The table lists the shear modulus, longitudinal speed of sound and mean nearest-neighbour distance of 14 crystals of space group Amm2 that contain nitrogen, calculated with PET-OMAD-S in UPET 0.3.1. The column of mean atomic mass derives from composition alone.

```
crystal	mean atomic mass (u)	shear modulus (GPa)	longitudinal speed of sound (km/s)	mean nearest-neighbour distance (Å)
Sc3Ta3AlGaN2	80.2	72	5.19	2.2827
TaW3N4	98.6	142	5.82	2.1780
ZrHf3CN3	85.1	158	6.18	2.2496
TaW2CN2	98.1	189	6.19	2.1781
WMoN2	77.0	119	6.26	2.1583
ZrHfTi2N2	65.6	122	6.63	2.1272
NbW2CN2	83.4	184	6.64	2.1732
VW2CN2	76.4	190	6.75	2.1338
HfTi3N2	58.4	123	6.87	2.0896
YSc3In2N6	44.8	114	7.38	2.2323
TiTaNbN3	60.6	189	7.41	2.1718
TaNb2V3N6	50.3	182	7.89	2.0926
MoPN3	33.8	62	8.20	1.7097
Sc6AlGa3N10	32.3	153	9.00	2.1451
```

A higher longitudinal speed of sound generally goes with a lower mean atomic mass. TaW2CN2 and Sc3Ta3AlGaN2 depart from this. TaW2CN2 has the higher longitudinal speed of sound (6.19 km/s against 5.19 km/s), yet its mean atomic mass is higher (98.1 u against 80.2 u). Likewise, the longitudinal speed of sound of NbW2CN2 is higher than that of WMoN2 (6.64 km/s against 6.26 km/s), but its mean atomic mass, at 83.4 u, is higher than that of WMoN2 (77.0 u). Replacing one element by the next member of its group lowers the longitudinal speed of sound at each step: VW2CN2 6.75 km/s, NbW2CN2 6.64 km/s, TaW2CN2 6.19 km/s.